**Formation energy and volume per atom of crystals of space group P6_3/mmc**

Below, 8 crystals of space group P6_3/mmc are listed together with their formation energy and volume per atom. All values were computed in VASP 6.6.1 with LDA.

| crystal | formation energy (eV/atom) | volume per atom (Å³) |
|---|---|---|
| CdTe | −0.21 | 31.890 |
| AlInSe3 | −0.56 | 23.535 |
| SrPtAs | −1.03 | 22.631 |
| NbP | −0.57 | 18.813 |
| Nb2Al3Ir | −0.63 | 15.015 |
| Zn2Ag | −0.04 | 14.165 |
| Pd2Si | −0.58 | 13.607 |
| Cu3Au | −0.04 | 12.446 |

Neither a rising nor a falling trend of the volume per atom with the formation energy can be identified in these data.